### A comparison of elastic constant C13, minimum optical phonon frequency, maximum zone-centre phonon frequency without LO shift and density of states near the Fermi level across crystals that contain copper

For 8 crystals that contain copper, the elastic constant C13, minimum optical phonon frequency, maximum zone-centre phonon frequency without LO shift and density of states near the Fermi level were calculated with PBEsol, using the unnamed code, and the results are collected in the following table.

```
crystal   structure  C13 (GPa)  min. optical phonon at Γ (cm⁻¹)  max. phonon at Γ, no LO shift (cm⁻¹)  DOS within 0.2 eV of the Fermi level (states/eV per atom)
Al4CuW       I4/mmm       63.5                               50                                   414                                                        0.1
Al4CuMo      I4/mmm       59.0                               48                                   414                                                        0.2
AlCuPd2      I4/mmm      164.7                              121                                   282                                                        0.2
AlCuPt2      I4/mmm      189.5                               95                                   289                                                        0.2
Al3Cu2Rh     P4/mmm      132.1                              116                                   351                                                        0.3
TiAl4Cu      I4/mmm       54.4                               24                                   412                                                        0.9
Ti3Cu2Mo      P-3m1      102.6                               91                                   250                                                        1.1
AlCoCuRu       P4mm      180.5                              180                                   322                                                        1.2
```

Within this set, the highest elastic constant C13 belongs to AlCuPt2 (189.5 GPa), while the lowest elastic constant C13 is found for TiAl4Cu (54.4 GPa). The table shows a broad tendency for the minimum optical phonon frequency to follow the elastic constant C13: where the elastic constant C13 is higher, the minimum optical phonon frequency is usually higher too. AlCuPt2 departs from this tendency. Its elastic constant C13 is higher than that of AlCuPd2 (189.5 GPa against 164.7 GPa), yet its minimum optical phonon frequency is lower (95 cm⁻¹ against 121 cm⁻¹).